Table of density of states near the Fermi level, formation energy and Poisson's ratio for crystals that contain carbon

For 10 crystals that contain carbon we calculated the density of states near the Fermi level, formation energy and Poisson's ratio with r2SCAN, using GPAW, and the results are collected in the following table.

| crystal | DOS within 0.2 eV of the Fermi level (states/eV per atom) | formation energy (eV/atom) | Poisson's ratio |
|---|---|---|---|
| Ge3C (P-4m2) | 0.1 | 0.53 | 0.208 |
| Lu3TlC (Pm-3m) | 0.1 | −0.69 | 0.163 |
| HfC (rock salt) | 0.1 | −1.14 | 0.188 |
| ZrC (rock salt) | 0.1 | −1.07 | 0.201 |
| TaC (rock salt) | 0.3 | −0.73 | 0.222 |
| TaC (zinc blende) | 0.3 | −0.26 | 0.326 |
| TaC (NiAs type) | 0.4 | −0.39 | 0.245 |
| NbC (rock salt) | 0.4 | −0.70 | 0.223 |
| InC (rock salt) | 0.5 | 1.34 | 0.302 |
| VC (rock salt) | 0.5 | −0.56 | 0.209 |

Of the crystals in the table, TaC (zinc blende) has the highest Poisson's ratio, at 0.326, and Lu3TlC has the lowest Poisson's ratio, at 0.163. On the whole, the density of states near the Fermi level goes up with the Poisson's ratio: where the Poisson's ratio is higher, the density of states near the Fermi level tends to be higher too. TaC (zinc blende) and VC go against this. Although TaC (zinc blende) has the higher Poisson's ratio of the two, 0.326 against 0.209, its density of states near the Fermi level is lower, 0.3 states/eV per atom against 0.5 states/eV per atom. The series VC 0.209, NbC 0.223, TaC (rock salt) 0.222 swaps one element for the next one down its group, and the Poisson's ratio goes up at some steps and down at others.